For 7 crystals that contain oxygen, the birefringence and isotopically pure lattice thermal conductivity at 300 K have been calculated with PBEsol, using VASP 6.6.1. The results are collected in the table below.

\begin{tabular}{lrr}
\hline
crystal & birefringence, extraordinary less ordinary index & lattice thermal conductivity at 300 K, single isotopes (W/(m K)) \\
\hline
RbScO2 (R-3m) & -0.14 & 7.45 \\
Mg2GeO4 (spinel) & 0.00 & 33.10 \\
SiO2 (rutile) & 0.05 & 86.19 \\
La2TeO2 (I4/mmm) & -0.24 & 8.32 \\
Ba2MgWO6 (Fm-3m) & 0.00 & 6.29 \\
TiSnO4 (I4\_1md) & 0.17 & 6.57 \\
RbLaO2 (R-3m) & -0.16 & 4.50 \\
\hline
\end{tabular}

At the upper end of the range, TiSnO4 reaches a birefringence of 0.17. At the lower end stands La2TeO2, with -0.24. For these crystals, isotopically pure lattice thermal conductivity at 300 K and birefringence appear to vary independently of each other.